The table below lists the effective hole mass and band gap of 7 crystals of space group I-4. All values were calculated with MS1 in VASP.

```
crystal,hole mass (mₑ),band gap (eV)
Be2SiSnAs4,0.212,1.0
Si9Sn,0.255,1.1
Si9Ge,0.251,1.1
Si9C,0.388,1.3
Cd2SiGeP4,0.308,1.8
MgGa2Te4,0.339,1.8
MgGa2Se4,0.912,2.4
```

When the crystals were compared, those with a larger effective hole mass mostly also had a larger band gap. The trend was broken by Si9C and Cd2SiGeP4: although the effective hole mass of Si9C (0.388 mₑ) was larger than that of Cd2SiGeP4 (0.308 mₑ), its band gap (1.3 eV) was smaller than that of Cd2SiGeP4 (1.8 eV).